Crystals that contain phosphorus: electronic permittivity, effective hole mass and band gap

For 10 crystals that contain phosphorus, the electronic permittivity, effective hole mass and band gap were calculated with PBE, using Quantum ESPRESSO, and are given in the following table.

| crystal | electronic relative permittivity | hole mass (mₑ) | band gap (eV) |
|---|---|---|---|
| LiZnP (half-Heusler) | 10.0 | 0.22 | 1.3 |
| Al3As2P (Imm2) | 9.1 | 0.27 | 1.5 |
| Al3Ga2InP6 (Cm) | 9.4 | 0.27 | 1.6 |
| Al2AsP (Pm) | 8.8 | 0.28 | 1.3 |
| B2PN (R3m) | 7.7 | 0.30 | 0.3 |
| MgSiP2 (I-42d) | 8.6 | 0.34 | 1.4 |
| AlP (zinc blende) | 8.2 | 0.35 | 1.6 |
| AlP (wurtzite) | 8.2 | 0.43 | 2.0 |
| Ca2PI (R-3m) | 5.9 | 0.69 | 1.7 |
| ScAlP2 (P3m1) | 8.8 | 2.33 | 1.7 |

Of all crystals listed, LiZnP has the highest electronic permittivity (10.0) and Ca2PI the lowest (5.9). The electronic permittivity and the effective hole mass tend to move in opposite directions across the table. Of ScAlP2 and B2PN, it is ScAlP2 that has the higher electronic permittivity (8.8, against 7.7 for B2PN). Its effective hole mass, however, is larger: 2.33 mₑ against 0.30 mₑ.